### Overview of formation energy and Young's modulus in crystals of space group P2_1/c

Below are the formation energy and Young's modulus of 10 crystals of space group P2_1/c. All values were calculated with SevenNet-l3i5+D3(BJ) using SevenNet 0.13.0.

\begin{tabular}{lrr}
\hline
crystal & formation energy (eV/atom) & Young's modulus (GPa) \\
\hline
BaLa2HfO6 & -3.3771 & 124.60 \\
LiCdN & -0.0177 & 57.28 \\
KAuO2 & -0.7226 & 57.14 \\
ZrHfO4 & -3.4590 & 236.13 \\
HfO2 & -3.6256 & 243.37 \\
SrSnO2 & -2.1172 & 69.25 \\
S3Cl2 & -0.2088 & 20.17 \\
Se3Cl2 & -0.2308 & 16.42 \\
LiZnN & -0.3095 & 95.89 \\
Ca2HfSnO6 & -2.9461 & 216.37 \\
\hline
\end{tabular}

With 243.37 GPa, HfO2 has the highest Young's modulus listed, while Se3Cl2 has the lowest at 16.42 GPa. Where the Young's modulus is higher, the formation energy tends to be lower. LiCdN and Se3Cl2 go against this tendency. The Young's modulus of LiCdN is higher (57.28 GPa against 16.42 GPa), but its formation energy is higher (-0.0177 eV/atom against -0.2308 eV/atom). Averaged over the 4 crystals that contain hafnium, the Young's modulus is 205.12 GPa. For the rest it is 52.69 GPa.